Calculated ionisation energy, band gap and electron affinity of films with (11-20) faces

The ionisation energy, band gap and electron affinity of 12 films with (11-20) faces have been calculated with r2SCAN, using the unnamed plane-wave code. The results are collected in the following table. Prior to these calculations, all structures were relaxed with LDA.

```json
[
  {"crystal": "MgSiO3(11-20)", "crystal structure": "R-3", "film": "9.4 Å", "ionisation energy (eV)": 7.0, "band gap (eV)": 4.520, "electron affinity (eV)": 2.5},
  {"crystal": "Ga5AsP2N2(11-20)", "crystal structure": "R3m", "film": "3.6 Å", "ionisation energy (eV)": 5.9, "band gap (eV)": 2.515, "electron affinity (eV)": 3.4},
  {"crystal": "Zr2SN2(11-20)", "crystal structure": "P6_3/mmc", "film": "7.1 Å", "ionisation energy (eV)": 5.9, "band gap (eV)": 1.997, "electron affinity (eV)": 3.9},
  {"crystal": "Ga2AsP(11-20)", "crystal structure": "R3m", "film": "3.9 Å", "ionisation energy (eV)": 5.6, "band gap (eV)": 1.939, "electron affinity (eV)": 3.6},
  {"crystal": "In2S3(11-20)", "crystal structure": "R-3", "film": "12.9 Å", "ionisation energy (eV)": 6.9, "band gap (eV)": 1.555, "electron affinity (eV)": 5.3},
  {"crystal": "Hg2AsI(11-20)", "crystal structure": "R3m", "film": "8.9 Å", "ionisation energy (eV)": 5.3, "band gap (eV)": 1.545, "electron affinity (eV)": 3.7},
  {"crystal": "Al2InBSb4(11-20)", "crystal structure": "R3m", "film": "4.2 Å", "ionisation energy (eV)": 5.2, "band gap (eV)": 1.497, "electron affinity (eV)": 3.7},
  {"crystal": "SiGe3(11-20)", "crystal structure": "R3m", "film": "7.9 Å, H-capped", "ionisation energy (eV)": 4.6, "band gap (eV)": 1.429, "electron affinity (eV)": 3.2},
  {"crystal": "MgSnTeS(11-20)", "crystal structure": "R3m", "film": "18.3 Å", "ionisation energy (eV)": 4.2, "band gap (eV)": 0.644, "electron affinity (eV)": 3.5},
  {"crystal": "In4As3N(11-20)", "crystal structure": "R3m", "film": "10.2 Å", "ionisation energy (eV)": 5.1, "band gap (eV)": 0.554, "electron affinity (eV)": 4.6},
  {"crystal": "MgSnN2(11-20)", "crystal structure": "R3m", "film": "10.1 Å", "ionisation energy (eV)": 5.1, "band gap (eV)": 0.478, "electron affinity (eV)": 4.6},
  {"crystal": "Si3Ge3Sn2C2(11-20)", "crystal structure": "R3m", "film": "3.7 Å", "ionisation energy (eV)": 4.7, "band gap (eV)": 0.301, "electron affinity (eV)": 4.4}
]
```

Where the band gap is larger, the ionisation energy is mostly higher too. This tendency is not followed by SiGe3(11-20) and MgSnN2(11-20). Although SiGe3(11-20) has the larger band gap (1.429 eV, compared with 0.478 eV for MgSnN2(11-20)), its ionisation energy of 4.6 eV is lower than the 5.1 eV of MgSnN2(11-20). A clear difference in ionisation energy is found between In2S3(11-20) (6.9 eV) and Hg2AsI(11-20) (5.3 eV), despite a nearly identical band gap of 1.555 eV and 1.545 eV.